### Crystals of space group C2/m that contain germanium and their Young's modulus and Poisson's ratio

The table holds 13 crystals of space group C2/m that contain germanium. It lists their Young's modulus and Poisson's ratio. UPET was used to compute these with PET-OMAD-S.

\begin{tabular}{lrr}
\hline
crystal & Young's modulus (GPa) & Poisson's ratio \\
\hline
GeSn2Te4 & 56.0 & 0.27 \\
SiGe2 & 108.4 & 0.25 \\
Y2Ge2O7 & 122.2 & 0.34 \\
GeSn4PbSe6 & 66.6 & 0.29 \\
Ge4TeSe2S & 84.3 & 0.27 \\
Ba3Ge7Pb2 & 48.5 & 0.29 \\
Ge8TeSe7 & 81.8 & 0.28 \\
Ge3SnSe4 & 73.2 & 0.27 \\
Si5Ge & 122.0 & 0.26 \\
Ge7C & 117.7 & 0.25 \\
Ge3SnTe4 & 74.0 & 0.24 \\
GeSn3Se2S6 & 65.8 & 0.23 \\
Ge3SnS4 & 77.3 & 0.29 \\
\hline
\end{tabular}

No clear link between the Young's modulus and the Poisson's ratio appears in this table. The Poisson's ratio ranges from 0.23 to 0.34. The low end is GeSn3Se2S6. The high end is Y2Ge2O7.